This table contains 15 point defects in crystals that contain oxygen. Their change in volume per atom and maximum gap near the Fermi level were computed with PBE in Quantum ESPRESSO 7.5.

```json
[
  {"crystal": "ScAlO3", "crystal structure": "R3c", "defect": "25% Co", "change in volume (%)": -0.055, "max. gap near the Fermi level (eV)": 1.9},
  {"crystal": "BaSrTi2O6", "crystal structure": "Amm2", "defect": "16.7% P", "change in volume (%)": 18.986, "max. gap near the Fermi level (eV)": 1.0},
  {"crystal": "ZrO2", "crystal structure": "P4_2/nmc", "defect": "25% Ta", "change in volume (%)": -0.542, "max. gap near the Fermi level (eV)": 3.7},
  {"crystal": "SnPb2O4", "crystal structure": "P4_2/mbc", "defect": "Bi-doped, cell of 28 atoms", "change in volume (%)": 3.193, "max. gap near the Fermi level (eV)": 1.3},
  {"crystal": "GeSnO4", "crystal structure": "P2_1/c", "defect": "25% In", "change in volume (%)": 1.135, "max. gap near the Fermi level (eV)": 1.0},
  {"crystal": "Sr3Ti2O7", "crystal structure": "I4/mmm", "defect": "7.14% N", "change in volume (%)": 0.734, "max. gap near the Fermi level (eV)": 1.0},
  {"crystal": "Mg4SiGeO8", "crystal structure": "P3m1", "defect": "12.5% Ag", "change in volume (%)": 3.624, "max. gap near the Fermi level (eV)": 2.2},
  {"crystal": "Mg4ZnO5", "crystal structure": "C2/m", "defect": "Cl-doped, cell of 30 atoms", "change in volume (%)": 7.340, "max. gap near the Fermi level (eV)": 2.9},
  {"crystal": "KTaO3", "crystal structure": "P4/mmm", "defect": "Cl-doped, −1% biaxial strain in the (001) plane, cell of 30 atoms", "change in volume (%)": 2.550, "max. gap near the Fermi level (eV)": 2.3},
  {"crystal": "TiO2", "crystal structure": "I4_1/amd", "defect": "25% N, +2.4% biaxial strain in the (001) plane", "change in volume (%)": 1.151, "max. gap near the Fermi level (eV)": 0.8},
  {"crystal": "LiAlO2", "crystal structure": "P4_12_12", "defect": "25% Zn", "change in volume (%)": 6.112, "max. gap near the Fermi level (eV)": 3.1},
  {"crystal": "YAlO3", "crystal structure": "R32", "defect": "16.7% N", "change in volume (%)": 2.266, "max. gap near the Fermi level (eV)": 2.7},
  {"crystal": "W3MoO12", "crystal structure": "P4mm", "defect": "Ta-doped, cell of 32 atoms", "change in volume (%)": 0.778, "max. gap near the Fermi level (eV)": 0.2},
  {"crystal": "SrZrO3", "crystal structure": "Pnma", "defect": "4.17% F", "change in volume (%)": 0.698, "max. gap near the Fermi level (eV)": 3.8},
  {"crystal": "TiSiO4", "crystal structure": "C2", "defect": "4.17% F", "change in volume (%)": 1.247, "max. gap near the Fermi level (eV)": 3.8}
]
```

Among the crystals listed, BaSrTi2O6 with 16.7% P has the largest change in volume per atom, at 18.986 %, and ZrO2 with 25% Ta the smallest, at -0.542 %. No clear relation between the maximum gap near the Fermi level and the change in volume per atom is apparent in this table. A mean change in volume per atom of 6.806 % is found for the 3 crystals that contain strontium. The others average 2.400 %.